# Net spin moment per atom and density of states near the Fermi level across crystals of four elements

The table below collects the net spin moment per atom and density of states near the Fermi level for 14 crystals of four elements, computed with revPBE in VASP 6.6.1. Just so it's clear where the structures come from, they had been relaxed with PBEsol beforehand, not with the method used for these values. Keep in mind that the mean atomic mass is not an output of the calculations, because the formula fixes it.

| crystal | net moment per atom (μB) | mean atomic mass (u) | DOS within 0.2 eV of the Fermi level (states/eV per atom) |
|---|---|---|---|
| Tl2NiSnTe4 (I-42m) | 0.10 | 137.07 | 0.8 |
| ZrTl2NiTe4 (I-42m) | 0.21 | 133.63 | 0.7 |
| MnInNiAu (F-43m) | 1.01 | 106.36 | 0.6 |
| MnInNiPt (F-43m) | 1.06 | 105.88 | 0.6 |
| MnInNiIr (F-43m) | 1.12 | 105.17 | 0.6 |
| Ta2Cr3CN4 (Amm2) | 0.07 | 58.59 | 0.4 |
| VGaGeC (P3m1) | 0.23 | 51.33 | 0.6 |
| SrCoAsO2 (P4/mmm) | 0.37 | 50.69 | 1.0 |
| SrCoPO2 (P4/mmm) | 0.22 | 41.91 | 0.8 |
| SrCoNO2 (P4/mmm) | 0.07 | 38.51 | 0.7 |
| SrCoCO2 (P4/mmm) | 0.13 | 38.11 | 0.6 |
| ScAl2RuO6 (R3) | 0.10 | 29.60 | 0.6 |
| ScTiAl2O6 (R3) | 0.10 | 24.28 | 0.5 |
| Li2FeCoO4 (P2/m) | 0.60 | 24.08 | 0.3 |

Swap one element for the next one down its group, keep the rest, and the net spin moment per atom increases at every step: SrCoNO2 0.07 μB, SrCoPO2 0.22 μB, SrCoAsO2 0.37 μB. Here the mean atomic mass doesn't say much about the net spin moment per atom, and the two don't line up in any clear way. In mean atomic mass, ScTiAl2O6 and Li2FeCoO4 are almost level, 24.28 u against 24.08 u. In net spin moment per atom they are clearly apart, 0.10 μB against 0.60 μB.